Table of elastic constant C13, elastic constant C12, shear modulus and Debye temperature for crystals of space group P4mm

Here are 9 crystals of space group P4mm. For each one we give the elastic constant C13, elastic constant C12, shear modulus and Debye temperature, calculated with PET-OMAD-S in UPET 0.3.1.

```
crystal    C13 (GPa)  C12 (GPa)  shear modulus (GPa)  elastic Debye temperature (K)
Al3CoNiRu     119.06        155                 96.1                            541
Mg2ZnCuS4      57.43         56                 47.5                            456
Mg3Ag13        78.50         76                 38.5                            268
YMg2AsC        51.38         44                 52.4                            447
Hf2Si2SeS      83.45         94                 79.7                            392
Hf3TiCN3       98.50        189                164.7                            550
Zr2Nb2CN3      90.81        226                144.7                            637
TaVSi2As2      88.18        114                106.8                            485
ReMoO6        100.37        239                110.0                            606
```

Of all crystals here, ReMoO6 has the highest elastic constant C12: 239 GPa. YMg2AsC has the lowest elastic constant C12: 44 GPa. Compare the elastic constant C13 with the elastic constant C12. On the whole, a higher elastic constant C13 comes with a higher elastic constant C12. Al3CoNiRu and Zr2Nb2CN3 break the pattern. Al3CoNiRu has the higher elastic constant C13, at 119.06 GPa against 90.81 GPa. Its elastic constant C12, 155 GPa, is lower than the 226 GPa of Zr2Nb2CN3. Among the crystals that contain magnesium, 3 in all, the mean elastic constant C12 is 59 GPa. Among the others it is 170 GPa.